The table lists the volume per atom and density of states near the Fermi level of 14 crystals of four elements, calculated with LAK in VASP 6.6.1.

```
crystal             volume per atom (Å³)  DOS within 0.2 eV of the Fermi level (states/eV per atom)
Ti3NbMoN5 (I4mm)                   10.20                                                      0.499
Ta2Nb3C2N3 (Amm2)                  11.53                                                      0.513
TiMoSiC3 (P3m1)                    12.38                                                      0.403
KScNb2O6 (I-42m)                   12.45                                                      0.614
SrCaRu2O6 (Fm-3m)                  12.46                                                      0.258
NiRuSiGe (P4mm)                    12.87                                                      0.320
KNb2BiO6 (I-42m)                   13.35                                                      0.367
KLaNb2O6 (I-42m)                   13.35                                                      0.298
Ba2TaFeO6 (P4/mmm)                 13.84                                                      0.069
NiPd2RuGe2 (P-4m2)                 15.30                                                      0.681
NiPd2PtGe2 (P-4m2)                 15.48                                                      0.174
Hf2Ni2Si3Ge (Pm)                   15.55                                                      0.471
TiPtSiGe (Pmc2_1)                  16.48                                                      0.489
InAuPd3Sn (P3m1)                   18.48                                                      0.407
```

Extremes of density of states near the Fermi level: maximum 0.681 states/eV per atom (NiPd2RuGe2), minimum 0.069 states/eV per atom (Ba2TaFeO6). No clear relation between volume per atom and density of states near the Fermi level appears in this table. NiPd2RuGe2 (volume per atom 15.30 Å³) and NiPd2PtGe2 (volume per atom 15.48 Å³) are nearly equal in volume per atom but not in density of states near the Fermi level, which is 0.681 states/eV per atom for NiPd2RuGe2 and 0.174 states/eV per atom for NiPd2PtGe2.